For 15 crystals of space group P3m1 that contain sulfur, the minimum optical phonon frequency, maximum zone-centre phonon frequency without LO shift and mean nearest-neighbour distance were calculated with r2SCAN+D3(BJ) using the unnamed code, and the results are given below.

| crystal | min. optical phonon at Γ (cm⁻¹) | max. phonon at Γ, no LO shift (cm⁻¹) | mean nearest-neighbour distance (Å) |
|---|---|---|---|
| In4Te2SeS | 16.90 | 237 | 2.7092 |
| In4Se3S | 17.73 | 267 | 2.6130 |
| GaIn3Se3S | 17.66 | 279 | 2.5682 |
| SnSeS | 145.35 | 319 | 2.6273 |
| HfSnSe2S2 | 19.52 | 332 | 2.6034 |
| Zn2SeS | 46.82 | 339 | 2.3521 |
| ZrTiSe2S2 | 29.26 | 346 | 2.5348 |
| Ga3InS4 | 22.33 | 354 | 2.3780 |
| PtSnS4 | 26.21 | 366 | 2.4743 |
| MgZn3S4 | 52.82 | 403 | 2.3337 |
| W4TeS7 | 16.92 | 437 | 2.4339 |
| W2Mo2Se3S5 | 18.02 | 450 | 2.4352 |
| Mo4Se3S5 | 18.92 | 466 | 2.4430 |
| Al4TeSeS2 | 22.09 | 471 | 2.4348 |
| W2MoS6 | 21.85 | 475 | 2.4029 |

Crystals with a larger mean nearest-neighbour distance tend to have a lower maximum zone-centre phonon frequency without LO shift. Against this tendency, the maximum zone-centre phonon frequency without LO shift of Mo4Se3S5 (466 cm⁻¹) is higher than that of Zn2SeS (339 cm⁻¹), even though the mean nearest-neighbour distance of Mo4Se3S5 (2.4430 Å) is larger than that of Zn2SeS (2.3521 Å). A further exception is found for W2Mo2Se3S5 and Ga3InS4: the mean nearest-neighbour distance of W2Mo2Se3S5 is larger (2.4352 Å against 2.3780 Å), yet its maximum zone-centre phonon frequency without LO shift is higher (450 cm⁻¹ against 354 cm⁻¹). Of all entries, In4Te2SeS has the largest mean nearest-neighbour distance, at 2.7092 Å, and MgZn3S4 the smallest, at 2.3337 Å.